This table holds the elastic constant C12, elastic constant C33, lattice parameter a and minimum optical phonon frequency of 10 crystals of space group P3m1 that contain sulfur, calculated with PBEsol in VASP 6.6.1.

```json
[
  {"crystal": "MgCd3Se2S2", "C12 (GPa)": 47.47, "C33 (GPa)": 85, "a (Å)": 4.1956, "min. optical phonon at Γ (cm⁻¹)": 30.44},
  {"crystal": "Zn2CdHgS4", "C12 (GPa)": 52.39, "C33 (GPa)": 128, "a (Å)": 3.9428, "min. optical phonon at Γ (cm⁻¹)": 29.06},
  {"crystal": "Zn3BeSeS3", "C12 (GPa)": 55.82, "C33 (GPa)": 162, "a (Å)": 3.7405, "min. optical phonon at Γ (cm⁻¹)": 50.89},
  {"crystal": "Zn6TeS5", "C12 (GPa)": 54.70, "C33 (GPa)": 135, "a (Å)": 3.8711, "min. optical phonon at Γ (cm⁻¹)": 26.64},
  {"crystal": "Zn3Cd3SeS5", "C12 (GPa)": 52.32, "C33 (GPa)": 120, "a (Å)": 3.9772, "min. optical phonon at Γ (cm⁻¹)": 27.55},
  {"crystal": "CuAsS2", "C12 (GPa)": 52.01, "C33 (GPa)": 157, "a (Å)": 3.6738, "min. optical phonon at Γ (cm⁻¹)": 33.18},
  {"crystal": "LiAlS2", "C12 (GPa)": 40.75, "C33 (GPa)": 58, "a (Å)": 3.7543, "min. optical phonon at Γ (cm⁻¹)": 79.44},
  {"crystal": "LiGaS2", "C12 (GPa)": 39.67, "C33 (GPa)": 62, "a (Å)": 3.7682, "min. optical phonon at Γ (cm⁻¹)": 74.64},
  {"crystal": "Zn2HgS3", "C12 (GPa)": 48.95, "C33 (GPa)": 132, "a (Å)": 3.8854, "min. optical phonon at Γ (cm⁻¹)": 31.36},
  {"crystal": "CdHg3TeS3", "C12 (GPa)": 46.36, "C33 (GPa)": 85, "a (Å)": 4.2621, "min. optical phonon at Γ (cm⁻¹)": 15.09}
]
```

On the whole, the minimum optical phonon frequency is lower where the lattice parameter a is larger. MgCd3Se2S2 and Zn6TeS5 go against this. MgCd3Se2S2 has the larger lattice parameter a of the two, 4.1956 Å compared with 3.8711 Å, but its minimum optical phonon frequency, 30.44 cm⁻¹, is higher than the 26.64 cm⁻¹ of Zn6TeS5.

LiAlS2 and CuAsS2 also go against the trend: LiAlS2 has the larger lattice parameter a (3.7543 Å against 3.6738 Å), yet its minimum optical phonon frequency is higher, 79.44 cm⁻¹ against 33.18 cm⁻¹ for CuAsS2. Averaged over the 4 crystals that contain cadmium, the minimum optical phonon frequency is 25.54 cm⁻¹. For the rest it is 49.36 cm⁻¹.